## Results for crystals of space group P3m1 that contain carbon: electron–phonon coupling constant, lattice parameter a, basal-plane phonon-limited resistivity at 300 K and Debye temperature

For this part of the work we calculated the electron–phonon coupling constant, lattice parameter a, basal-plane phonon-limited resistivity at 300 K and Debye temperature of 10 crystals of space group P3m1 that contain carbon, using PBEsol as implemented in the unnamed code, and the results are collected in the table below.

```
crystal     electron–phonon coupling λ   a (Å)  basal-plane phonon-limited resistivity at 300 K (μΩ cm)  elastic Debye temperature (K)
HfTa3Al2C2                       0.286  3.0993                                                       16                          453.3
HfNbCN                           0.286  3.1027                                                       33                          572.4
TiAl2Mo3C2                       0.277  3.0013                                                       13                          617.6
TaNb2CN2                         0.268  2.9630                                                       14                          667.5
Zr2NbCN2                         0.861  3.2048                                                       27                          704.8
WMoC                             0.490  3.0319                                                       15                          508.8
TaNbSi2C4                        0.961  3.1875                                                      120                          514.7
Ta3VCN3                          0.270  2.9079                                                       19                          626.9
TiTa3Al2C2                       0.330  3.0536                                                       15                          494.0
ZrTa3Al2C2                       0.299  3.1103                                                       16                          471.6
```

We see no clear relation between the Debye temperature and the electron–phonon coupling constant in this table. The 4 crystals that contain nitrogen have a mean Debye temperature of 642.9 K, against 510.0 K for the remaining ones. Although the Debye temperature of WMoC (508.8 K) is very close to that of TaNbSi2C4 (514.7 K), the two differ clearly in electron–phonon coupling constant, with 0.490 against 0.961.